Elemental crystals: calculated shear modulus and volume per atom

For 15 elemental crystals, the table gives the shear modulus and volume per atom as we calculate them with AM05, using SIESTA.

| crystal | shear modulus (GPa) | volume per atom (Å³) |
|---|---|---|
| Li (bcc) | 4 | 20.16 |
| Ag (fcc) | 34 | 16.83 |
| Sc (fcc) | 24 | 23.78 |
| Sc (bcc) | 13 | 24.01 |
| Ge (P6_3/mmc) | 49 | 23.50 |
| Hf (fcc) | 47 | 21.52 |
| Mo (bcc) | 128 | 15.35 |
| C (P6_3/mmc) | 529 | 5.72 |
| Cr (bcc) | 142 | 11.14 |
| Co (fcc) | 111 | 10.38 |
| C (diamond) | 517 | 5.66 |
| Sn (P6_3/mmc) | 24 | 35.65 |
| Ti (hcp) | 42 | 16.86 |
| Ge (diamond) | 50 | 23.60 |
| W (bcc) | 162 | 15.72 |

Of all entries, Sn shows the largest volume per atom (35.65 Å³) and C (diamond) the smallest volume per atom (5.66 Å³). The shear modulus tends to fall as the volume per atom rises: where the volume per atom is larger, the shear modulus is mostly lower. Ge (diamond) and Ag go against this tendency. The volume per atom of Ge (diamond) is larger (23.60 Å³ against 16.83 Å³), yet its shear modulus is higher (50 GPa against 34 GPa). The tendency fails for W and Co too. Here W reaches the larger volume per atom (15.72 Å³ against 10.38 Å³), and yet the shear modulus of W is higher than that of Co, at 162 GPa compared with 111 GPa.